This table contains 12 crystals of the NiAs type. Their lattice parameter c and density of states near the Fermi level were not taken from experiment but calculated with WC in Quantum ESPRESSO.

| crystal | c (Å) | DOS within 0.2 eV of the Fermi level (states/eV per atom) |
|---|---|---|
| PtB | 3.661 | 0.471 |
| RhB | 4.099 | 0.128 |
| CoSi | 4.972 | 0.492 |
| NiSb | 5.079 | 0.514 |
| LiAu | 5.360 | 0.242 |
| CdAu | 5.430 | 0.266 |
| BAs | 5.475 | 0.314 |
| PtPb | 5.490 | 0.491 |
| PdPb | 5.539 | 0.521 |
| AuSn | 5.550 | 0.327 |
| RhPb | 5.752 | 0.393 |
| BeTe | 5.998 | 0.152 |

The density of states near the Fermi level and the lattice parameter c appear to be unrelated for the crystals listed here.